Values of electron mean free path at 300 K, lattice parameter a and electron–phonon coupling constant for crystals of space group P2 that contain silicon

The table lists the electron mean free path at 300 K, lattice parameter a and electron–phonon coupling constant of 8 crystals of space group P2 that contain silicon, calculated with r2SCAN in the unnamed code.

```
crystal    electron mean free path at 300 K (nm)  a (Å)  electron–phonon coupling λ
ZrTaNbSi6                                   16.3  4.841                       0.252
ZrTiTaSi6                                   13.9  4.810                       0.272
ZrTaMoSi6                                    7.6  4.783                       0.405
TiVWSi6                                      6.5  4.619                       0.400
ZrTaVSi6                                    13.6  4.747                       0.251
HfTiWSi6                                    14.7  4.755                       0.255
ZrTiWSi6                                    13.9  4.775                       0.262
TiNbWSi6                                     7.5  4.708                       0.419
```

Where the lattice parameter a is larger, the electron mean free path at 300 K is mostly longer too. The tendency does not hold for ZrTaMoSi6 and HfTiWSi6: the lattice parameter a of ZrTaMoSi6 is larger (4.783 Å against 4.755 Å), but its electron mean free path at 300 K, 7.6 nm, is shorter than that of HfTiWSi6, 14.7 nm. The lattice parameter a ranges from 4.619 Å for TiVWSi6 to 4.841 Å for ZrTaNbSi6. The mean lattice parameter a is 4.791 Å for the 5 crystals that contain zirconium and 4.694 Å for all others.